Computed values of the change in volume per atom and distance to the site's neighbours are given for 8 point defects in crystals that contain oxygen. We used GFN1-xTB within tblite.

| crystal | crystal structure | defect | change in volume (%) | mean distance to neighbours (Å) |
|---|---|---|---|---|
| Ti4O5 | I4/m | 6.25% Cd | 0.6 | 2.523 |
| TiO | P-62m | 11.1% Pb | 5.6 | 2.515 |
| RuO2 | rutile | 6.25% Cd | 2.0 | 2.241 |
| AlGa3O6 | Cm | 11.1% Sn | 1.2 | 2.203 |
| MgGa2O4 | spinel | Li-doped, cell of 28 atoms | -0.6 | 2.011 |
| TiO2 | P4_2/mnm | Ga-doped, +1.2% biaxial strain in the (001) plane, cell of 24 atoms | 0.6 | 2.005 |
| Ga4SnO8 | C2/m | Al-doped, cell of 26 atoms | -0.6 | 1.796 |
| Ga2O3 | C2/m | 8.33% Ge | 2.2 | 1.776 |

At 2.523 Å, Ti4O5 with 6.25% Cd shows the largest distance to the site's neighbours of the set. Ga2O3 with 8.33% Ge shows the smallest, with 1.776 Å. Knowing the change in volume per atom of a crystal here does not indicate its distance to the site's neighbours in any clear way. Averaged over the 4 crystals that contain gallium, the distance to the site's neighbours is 1.946 Å. The other crystals give a mean of 2.321 Å.